Table of ionisation energy and minimum direct gap: films that contain silicon

For 9 films that contain silicon, ionisation energy and minimum direct gap were calculated with PW91 in GPAW, and the table gives the results. The structures used here had been relaxed with PBEsol.

| crystal | crystal structure | film | ionisation energy (eV) | minimum direct gap (eV) |
|---|---|---|---|---|
| Si3N4(0001) | P6_3/m | 5.8 Å | 6.232 | 2.366 |
| Si3GeSn2(100) | Imm2 | 8.2 Å, H-capped | 4.463 | 0.985 |
| Si2GeC(11-20) | R3m | 3.5 Å | 4.919 | 1.055 |
| Si3Ge2Sn(010) | Imm2 | 4.0 Å, H-capped | 4.804 | 1.516 |
| SnSiO4(010) | Cmmm | 6.4 Å | 7.427 | 1.631 |
| Zn2Si2Sb2AsP(11-20) | – | 8 Å, P at the surface | 4.993 | 0.651 |
| SiO2(001) | P4_32_12 | 4.6 Å | 6.283 | 1.829 |
| TiSiC2(11-20) | P3m1 | 4.9 Å | 4.279 | 0.550 |
| Si5Sn(010) | Imm2 | 5.9 Å, H-capped | 4.415 | 1.138 |

The largest minimum direct gap is that of Si3N4(0001), at 2.366 eV, and the smallest is that of TiSiC2(11-20), at 0.550 eV. A larger minimum direct gap tends to go with a higher ionisation energy, though not without exceptions. An exception is Si5Sn(010). Its minimum direct gap, 1.138 eV, is larger than that of Zn2Si2Sb2AsP(11-20), 0.651 eV, but its ionisation energy, 4.415 eV, is lower than the 4.993 eV of Zn2Si2Sb2AsP(11-20).